For 15 films with (001) faces that contain oxygen we calculated electron affinity, band gap and mean nearest-neighbour distance with PBEsol, using GPAW 26.7.0, and collected the results in the table.

```
crystal       crystal structure    film  electron affinity (eV)  band gap (eV)  mean nearest-neighbour distance (Å)
AlNO4(001)                 P2_1   7.9 Å                     6.3            1.8                                1.392
SnO2(001)                  Pa-3   5.1 Å                     6.2            1.2                                2.006
GeO2(001)                rutile   5.8 Å                     5.9            2.3                                1.811
MgSn2O5(001)               Cmcm  15.3 Å                     5.5            1.0                                1.999
MgZn2O3(001)               Immm  18.0 Å                     4.8            1.0                                2.086
TiGe2O6(001)               C2/c  10.5 Å                     4.6            2.7                                1.784
SiO2(001)              P4_12_12   8.7 Å                     4.5            3.6                                1.602
TiO2(001)              P4_2/mnm   5.9 Å                     4.1            2.7                                1.794
CaSeO4(001)              I4_1/a   8.7 Å                     4.0            3.6                                1.784
HfO2(001)                  Pbca  15.1 Å                     4.0            3.3                                2.064
ZrO2(001)                P2_1/c  10.4 Å                     3.5            3.5                                2.009
CsReO4(001)            I4_1/amd  11.0 Å                     3.2            4.3                                1.948
HfGeO4(001)                P2/c   9.9 Å                     3.2            2.6                                1.918
CaSO4(001)                 Cmcm   7.0 Å                     1.7            5.5                                1.621
MgO(001)              rock salt  12.6 Å                     1.6            3.7                                2.103
```

The band gap and the electron affinity tend to move in opposite directions: a larger band gap usually comes with a smaller electron affinity. SiO2(001) and HfGeO4(001) go against this. The band gap is 3.6 eV for SiO2(001) and 2.6 eV for HfGeO4(001), while the electron affinity is 4.5 eV for SiO2(001) and 3.2 eV for HfGeO4(001), so SiO2(001) has the larger electron affinity despite its larger band gap. The 3 crystals that contain magnesium have a mean band gap of 1.9 eV. The others average 3.1 eV.